The table lists mean nearest-neighbour distance and Fermi velocity for 7 crystals of three elements, calculated with PBE in CP2K. Mean atomic masses come from the formulas, not from the calculations.

```
crystal            mean atomic mass (u)  mean nearest-neighbour distance (Å)  mean Fermi velocity (×10⁵ m/s)
AlNiCu (Pmmm)                        50                                 2.42                             6.1
TiNb2C (R-3m)                        61                                 2.40                             3.0
Ta2SiGe (Pmmm)                      116                                 2.62                             7.6
Zn2TeSe (Amm2)                       84                                 2.57                             4.6
NbGaCo2 (P4/mmm)                     70                                 2.55                             3.7
TiTaC (P3m1)                         80                                 2.15                             2.6
LiAg2Sn (Heusler)                    85                                 2.91                            11.8
```

Crystals with a higher Fermi velocity mostly have a larger mean nearest-neighbour distance as well. The trend fails for AlNiCu against Zn2TeSe. Fermi velocity: 6.1 ×10⁵ m/s and 4.6 ×10⁵ m/s. Mean nearest-neighbour distance: 2.42 Å and 2.57 Å. So AlNiCu has the higher Fermi velocity, yet its mean nearest-neighbour distance is smaller. LiAg2Sn has the largest mean nearest-neighbour distance in the table, 2.91 Å, and TiTaC the smallest, 2.15 Å.